**Minimum direct gap, density and lattice parameter a for a set of crystals with the rock-salt structure**

The table below lists the minimum direct gap, density and lattice parameter a of 7 crystals with the rock-salt structure, calculated with optB86b-vdW in VASP. The mean atomic mass column does not come from the calculations but from the chemical formula.

```
crystal  minimum direct gap (eV)  density (g/cm³)  mean atomic mass (u)  a (Å)
KF                         6.226              2.6                 29.05  5.326
RbF                        5.810              3.9                 52.23  5.624
CsF                        5.711              4.7                 75.95  5.983
RbH                        2.891              2.7                 43.24  5.942
SrS                        2.888              3.7                 59.84  6.008
SrSe                       2.735              4.6                 83.30  6.240
ZnO                        2.156              6.8                 40.69  4.302
```

The lattice parameter a ranges from 4.302 Å for ZnO to 6.240 Å for SrSe. Looking down the columns, the crystals with the larger lattice parameter a usually also have the higher mean atomic mass. Compare KF and ZnO: the lattice parameter a is larger for KF (5.326 Å, against 4.302 Å), but the mean atomic mass is lower (29.05 u, against 40.69 u). The lattice parameter a rises steadily along the series KF 5.326 Å, RbF 5.624 Å, CsF 5.983 Å, in which one element descends its group of the periodic table. CsF and RbH have nearly the same lattice parameter a (5.983 Å and 5.942 Å), but clearly different mean atomic masses: 75.95 u against 43.24 u.